## Point defects in crystals that contain hydrogen: change in volume per atom and distance to the site's neighbours

This table holds change in volume per atom and distance to the site's neighbours for 9 point defects in crystals that contain hydrogen. The calculations used SevenNet-l3i5 as implemented in SevenNet.

| crystal | crystal structure | defect | change in volume (%) | mean distance to neighbours (Å) |
|---|---|---|---|---|
| K2LiAlH6 | R-3m | Na-doped, cell of 40 atoms | 3.997 | 2.254 |
| LaH2F | P6/mmm | 12.5% O | 3.916 | 2.383 |
| Li4RhH4 | I4/m | N-doped, cell of 36 atoms | 1.707 | 1.934 |
| InHO2 | Pmn2_1 | F-doped, cell of 32 atoms | 1.626 | 1.671 |
| TaVH | Cm | 12.5% Nb | 0.087 | 2.184 |
| Sr2CoH6 | Fm-3m | Sb-doped, cell of 36 atoms | -0.018 | 2.712 |
| Ca2HN | P-3m1 | O-doped, cell of 36 atoms | -0.220 | 2.440 |
| Sc2H3F3 | R32 | Cl-doped, cell of 32 atoms | -1.525 | 2.483 |
| Na5H7Se4O18 | P-1 | S-doped, cell of 34 atoms | -2.050 | 1.501 |

Of all crystals here, Na-doped K2LiAlH6 has the largest change in volume per atom (3.997 %) and S-doped Na5H7Se4O18 the smallest change in volume per atom (-2.050 %). Sorted by change in volume per atom, the crystals show no clear pattern in distance to the site's neighbours.